## Table: band gap, ionisation energy and electron affinity, sheets that contain sulfur

For each of 7 sheets that contain sulfur, the band gap, ionisation energy and electron affinity were calculated with LDA, using GPAW, and are entered in the table. Structures were relaxed beforehand with PBE+D3(BJ).

| crystal | form | band gap (eV) | ionisation energy (eV) | electron affinity (eV) |
|---|---|---|---|---|
| PtS2 | parallel, S over Pt | 1.1 | 6.091 | 5.014 |
| WS2 | 5 layers | 0.9 | 5.295 | 4.378 |
| ZrHfS4 | 3 layers | 0.9 | 6.492 | 5.633 |
| HfS2 | 5 layers | 0.9 | 6.404 | 5.552 |
| Bi2S3 | parallel, S over S | 0.8 | 6.432 | 5.613 |
| ZrS2 | 5 layers | 0.6 | 6.429 | 5.787 |
| ZrHf2Se4S2 | single layer | 0.4 | 5.797 | 5.380 |

Range of electron affinity: from 4.378 eV for WS2 up to 5.787 eV for ZrS2. There is a general tendency here for a higher ionisation energy to go with a larger electron affinity. PtS2 goes against this: its ionisation energy is higher than that of ZrHf2Se4S2 (6.091 eV against 5.797 eV), yet its electron affinity of 5.014 eV is smaller than the 5.380 eV of ZrHf2Se4S2. The 3 crystals that contain zirconium have a mean electron affinity of 5.600 eV, the others one of 5.139 eV.